## Calculated work function and density of states near the Fermi level for films with (11-20) faces that contain carbon

For 10 films with (11-20) faces that contain carbon, the work function and density of states near the Fermi level were calculated with PBEsol using Quantum ESPRESSO, and the results are collected below.

```
crystal         crystal structure                    film  work function (eV)  DOS within 0.2 eV of the Fermi level (states/eV per atom)
ZrWC2(11-20)                P-6m2                   7.7 Å               3.901                                                        0.7
HfNbCN(11-20)                P3m1                   6.2 Å               3.851                                                        0.6
Zr2InC(11-20)            P6_3/mmc                   5.0 Å               3.606                                                        0.8
NbSi3C4(11-20)                R3m                   4.7 Å               4.691                                                        0.2
NbVCO(11-20)                  R3m                   7.6 Å               3.764                                                        0.7
YScC(11-20)                     –  7 Å, Sc at the surface               2.880                                                        1.1
NbWC(11-20)                  P3m1                   6.2 Å               3.961                                                        0.8
NbVC(11-20)                  P3m1                   6.0 Å               3.472                                                        1.0
ZrNbCN(11-20)                P3m1                   9.4 Å               3.646                                                        0.5
Si4C(11-20)                   R3m                   5.2 Å               4.715                                                        0.2
```

Of all the crystals listed, Si4C(11-20) comes out with the largest work function (4.715 eV), while YScC(11-20) has the smallest (2.880 eV). The density of states near the Fermi level mostly falls as the work function rises. It does not hold for NbWC(11-20) and ZrNbCN(11-20). Here the crystal with the larger work function, NbWC(11-20) (3.961 eV against 3.646 eV), is also the one whose density of states near the Fermi level is higher (0.8 states/eV per atom against 0.5 states/eV per atom).